### A table of density and elastic constant C44 for crystals of space group P-3m1

The table below lists the density and elastic constant C44 of 12 crystals of space group P-3m1, all calculated with PET-OMat-S in UPET.

| crystal | density (g/cm³) | C44 (GPa) |
|---|---|---|
| In4Cu7Au | 9.64 | 2.01 |
| NaLiCu2Te2 | 5.37 | 3.64 |
| MgAu2C2 | 10.25 | 21.31 |
| BaSrPt2AsP | 8.15 | 25.26 |
| MnCo2CuGe2 | 8.48 | 26.66 |
| Mg4CdSnO6 | 5.18 | 44.89 |
| Al6Co2CuIr3 | 9.75 | 48.51 |
| Mn2CdSnO6 | 5.81 | 49.69 |
| AlIn2N3 | 7.19 | 100.66 |
| Hf5TaSi2C4 | 11.38 | 131.56 |
| Zr2VN3 | 6.88 | 160.96 |
| HfTaVC3 | 11.34 | 207.57 |

- Knowing the density of a crystal in this table tells us little about its elastic constant C44.
- Averaged over the 4 crystals that contain copper, the elastic constant C44 is 20.20 GPa, compared with 92.74 GPa for the remaining crystals.
- The elastic constant C44 ranges from 2.01 GPa for In4Cu7Au up to 207.57 GPa for HfTaVC3.